Using w2dynamics and PBEsol+DMFT, we obtained the maximum instantaneous d-shell moment and quasiparticle mass enhancement of 19 crystals of three elements, listed in the table that follows. Structural relaxation was carried out separately, with r2SCAN, ahead of these calculations. The DMFT results are for the paramagnetic state at 600 K. The mean atomic mass listed alongside is simply derived from each formula.

```
crystal      structure  mean atomic mass (u)  max. instantaneous moment of a d shell (μB)  mass enhancement
InNiBi    half-Heusler                127.50                                         0.95               1.2
V2Ir3Ru3          R-3m                122.72                                         1.83               1.2
HfNbSi            Ima2                 99.83                                         1.74               1.1
WMoN              Imma                 97.93                                         1.73               1.1
MgNi2Te3        P6_322                 87.42                                         1.01               1.6
NiPdGe2         P2_1/m                 77.59                                         0.99               1.1
TaCo2Si2        I4/mmm                 71.00                                         1.34               1.2
TaVC2           P4/mmm                 63.98                                         1.78               1.2
Ba2NbO4         I4/mmm                 61.65                                         1.48               1.4
Co3PtSi4            R3                 60.53                                         1.32               1.2
Al5CoRu4        P4/mmm                 59.81                                         1.40               1.2
Cr3W2N5          P-6m2                 59.37                                         2.54               2.1
VMoC              P2/m                 52.97                                         1.78               1.2
Al3Co2Ag        P4/mmm                 51.11                                         1.32               1.4
Al10WMo           P312                 45.80                                         1.73               1.0
Ti3GaN2       P6_3/mmc                 40.22                                         1.53               1.2
Ni2BC           P2_1/m                 35.05                                         1.04               1.2
Ti4CN2           I-4m2                 33.07                                         1.55               1.2
Sc2TiN3          P-3m1                 29.97                                         1.37               1.1
```

The maximum instantaneous d-shell moment ranges from 0.95 μB for InNiBi to 2.54 μB for Cr3W2N5. The quasiparticle mass enhancement and the maximum instantaneous d-shell moment do not appear to be related in any systematic way here. The 4 crystals that contain nickel have a mean maximum instantaneous d-shell moment of 1.00 μB, compared with 1.63 μB for the rest.